The following table contains calculated values of the volume per atom and shear modulus for 9 crystals of space group P2/c. The calculations were performed in UPET with PET-MAD-S 1.6.

| crystal | volume per atom (Å³) | shear modulus (GPa) |
|---|---|---|
| KSbSe2 | 33.2 | 6.3 |
| AlAgMo2O8 | 11.4 | 39.2 |
| LaSiGe | 22.5 | 19.7 |
| AlAgTe2O8 | 11.7 | 47.4 |
| PdSn2Pb2 | 26.2 | 14.5 |
| CaCuAuSn2 | 22.8 | 21.2 |
| CsSbSe2 | 40.0 | 4.0 |
| AuPdSn8 | 24.9 | 18.8 |
| Mg3SbAs | 23.6 | 18.6 |

The data indicate that shear modulus and volume per atom tend to move in opposite directions. A higher shear modulus is mostly accompanied by a smaller volume per atom. This does not hold for AlAgTe2O8 and AlAgMo2O8. The shear modulus is 47.4 GPa for AlAgTe2O8 and 39.2 GPa for AlAgMo2O8, whereas the volume per atom is 11.7 Å³ for AlAgTe2O8 and 11.4 Å³ for AlAgMo2O8, so that the volume per atom of AlAgTe2O8 is larger. For the 3 crystals in the table that contain antimony, the mean volume per atom amounts to 32.3 Å³. The remaining crystals average 19.9 Å³.